# Comparing maximum atomic spin moment, maximum gap near the Fermi level, change in volume per atom and distance to the site's neighbours across point defects in crystals that contain selenium

In this example we look at 6 point defects in crystals that contain selenium. For each of them the table gives the maximum atomic spin moment, maximum gap near the Fermi level, change in volume per atom and distance to the site's neighbours, all calculated with r2SCAN+rVV10 using the unnamed plane-wave code.

| crystal | crystal structure | defect | max. spin moment of an atom (μB) | max. gap near the Fermi level (eV) | change in volume (%) | mean distance to neighbours (Å) |
|---|---|---|---|---|---|---|
| HfSe2 | CdI2 type | Mn-doped, cell of 27 atoms | 3.4 | 0.227 | -1.23 | 2.5408 |
| GeSe | Pnma | 6.25% Nb | 1.8 | 0.357 | -1.52 | 2.6491 |
| InSe | R3m | Ta-doped, cell of 28 atoms | 1.1 | 0.376 | -0.74 | 2.5839 |
| MnGa2Se4 | I-4 | Al-doped, cell of 35 atoms | 4.3 | 1.548 | -0.58 | 2.4174 |
| ThSeO | P4/nmm | As-doped, cell of 24 atoms | 0.4 | 0.580 | 0.33 | 3.2471 |
| GaSe | P-6m2 | Co-doped, cell of 32 atoms | 2.0 | 0.272 | -1.36 | 2.3646 |

If we sort the table by maximum gap near the Fermi level, Al-doped MnGa2Se4 comes out on top with 1.548 eV, and Mn-doped HfSe2 sits at the bottom with 0.227 eV. There is a clear trend between the maximum gap near the Fermi level and the change in volume per atom. On the whole, the crystals with a larger maximum gap near the Fermi level also show a larger change in volume per atom. We should not expect the rule to hold for every pair. For GeSe with 6.25% Nb and Mn-doped HfSe2, the maximum gap near the Fermi level values are 0.357 eV and 0.227 eV, so GeSe with 6.25% Nb has the larger one, but the change in volume per atom values are -1.52 % and -1.23 %, and the change in volume per atom of GeSe with 6.25% Nb is smaller.